## Table of mean nearest-neighbour distance, formation energy and Debye temperature for crystals of three elements

Below are 9 crystals of three elements. For each, the table gives mean nearest-neighbour distance, formation energy and Debye temperature as calculated with PET-OMAD-S in UPET.

```
crystal   structure  mean nearest-neighbour distance (Å)  formation energy (eV/atom)  elastic Debye temperature (K)
Zr2GaSb        Amm2                                 2.73                     -0.6656                          295.8
NaPt4Sb2       R-3m                                 2.70                     -0.2882                          140.1
LiSbS2         R-3m                                 2.69                     -0.6974                          289.9
ZnCd4Se5         Cm                                 2.56                     -0.5810                          194.2
NbAsP            Cm                                 2.52                     -0.6685                          454.4
Si8GeSn          P1                                 2.38                      0.0427                          439.3
YTi3N4        Pm-3m                                 2.19                     -1.7350                          812.4
Zr3Ge3N8       R-3m                                 1.98                     -0.7535                          624.2
TiNb2B6        R-3m                                 1.97                     -0.9113                          912.8
```

For Debye temperature, the top value is 912.8 K, for TiNb2B6. The bottom value is 140.1 K, for NaPt4Sb2. There is a tendency here. Crystals with a higher Debye temperature usually have a smaller mean nearest-neighbour distance. Compare Zr2GaSb with ZnCd4Se5. Zr2GaSb has the higher Debye temperature (295.8 K against 194.2 K), but its mean nearest-neighbour distance is larger (2.73 Å against 2.56 Å). The mean Debye temperature is 241.9 K over the 3 crystals that contain antimony. Over the others it is 572.9 K.